Below are the elastic constant C33, elastic constant C12, Young's modulus and density of 8 crystals of space group P-3m1. All values come from MACE-MPA-0 calculations run in MACE 0.3.16.

| crystal | C33 (GPa) | C12 (GPa) | Young's modulus (GPa) | density (g/cm³) |
|---|---|---|---|---|
| BaMg2P2 | 104.40 | 36.2 | 96 | 3.299 |
| CsNaI2 | 24.72 | 7.4 | 13 | 3.679 |
| TiAl3Co2 | 232.44 | 75.1 | 121 | 4.990 |
| Ti4In2NO | 268.89 | 77.7 | 178 | 6.442 |
| CoIr2Si6 | 253.07 | 146.6 | 90 | 7.629 |
| VMoTe2 | 115.01 | 68.1 | 93 | 7.727 |
| Hf4Cr2BN | 154.85 | 84.2 | 110 | 11.043 |
| Hf2TaC2N | 511.32 | 186.8 | 481 | 13.643 |

The elastic constant C12 mostly increases along with the elastic constant C33, with some exceptions. The tendency does not hold for TiAl3Co2 and Hf4Cr2BN. Although TiAl3Co2 has a higher elastic constant C33 (232.44 GPa against 154.85 GPa), its elastic constant C12 is lower (75.1 GPa against 84.2 GPa). The 3 crystals that contain nitrogen have a mean elastic constant C12 of 116.2 GPa, against 66.7 GPa for the others. Hf2TaC2N shows the highest elastic constant C12 in the table (186.8 GPa). The lowest elastic constant C12 belongs to CsNaI2 (7.4 GPa).